## Crystals of space group P3m1: elastic constant C11, elastic constant C33 and elastic constant C13

Below are elastic constant C11, elastic constant C33 and elastic constant C13 for 10 crystals of space group P3m1. Every value is a calculated result. The calculations used PBEsol+D3(BJ) and were run in SIESTA.

\begin{tabular}{lrrr}
\hline
crystal & C11 (GPa) & C33 (GPa) & C13 (GPa) \\
\hline
InAlN2 & 262 & 332.41 & 98 \\
MgGeN2 & 246 & 282.16 & 68 \\
MgSnN2 & 209 & 196.91 & 74 \\
Al2PN & 186 & 249.94 & 68 \\
Al3P2N & 169 & 237.32 & 61 \\
Ga2AsP & 148 & 175.12 & 35 \\
Ga3As2P & 147 & 154.93 & 37 \\
AlGa2As3 & 139 & 147.32 & 38 \\
AlInAs2 & 113 & 135.24 & 37 \\
MgZnSe2 & 78 & 93.94 & 39 \\
\hline
\end{tabular}

The elastic constant C33 and the elastic constant C11 mostly rise together. Where the elastic constant C33 is higher, the elastic constant C11 is usually higher too. Compare Al2PN with MgSnN2. The elastic constant C33 is 249.94 GPa for Al2PN and 196.91 GPa for MgSnN2, so it is higher for Al2PN. The elastic constant C11 is 186 GPa for Al2PN and 209 GPa for MgSnN2, which is lower for Al2PN. Of the crystals in the table, 5 contain nitrogen. Their mean elastic constant C11 is 214 GPa. For the rest the mean is 125 GPa. For InAlN2, the elastic constant C11 is 262 GPa. No other crystal in the table reaches this value. At the other end, MgZnSe2 has the lowest elastic constant C11, 78 GPa.